Crystals that contain manganese: net spin moments per atom

For 15 crystals that contain manganese, the net spin moments per atom were calculated with PBE, using Quantum ESPRESSO, and are collected in the table that follows. The structures on which these results rest had been relaxed with PBEsol beforehand. It should be kept in mind that the mean atomic mass follows from the formula alone and is not a computed result.

```
crystal             mean atomic mass (u)  net moment per atom (μB)
MnFe2CoB2 (Cmm2)                      41                     0.851
MnAl (P4/mmm)                         41                     0.000
MnGe (P2_13)                          64                     0.951
MnAu (CsCl type)                     126                     0.000
MnFe2Ni9 (P-3m1)                      58                     1.209
MnPd (P4/mmm)                         81                     0.000
Mn2CoAuGe2 (P-6m2)                    85                     1.125
Mn2Co3Ni3 (Pmm2)                      58                     0.884
MnCoNiPt (Imma)                       92                     1.339
MnCoPt2 (P3m1)                       126                     1.452
NaLiTa3MnO8 (R3m)                     54                     0.146
MnFe2NiGe2 (P3m1)                     62                     0.987
MnFePd9Pt (P3m1)                     105                     0.836
Mn3Co3S2O4 (C2/m)                     39                     0.977
Mn3TlAuO8 (Cm)                        53                     0.650
```

In this table, the mean atomic mass and the net spin moment per atom show no clear relation to each other. For the 6 crystals that contain cobalt, the mean net spin moment per atom amounts to 1.105 μB, compared with 0.531 μB for the remainder of the table.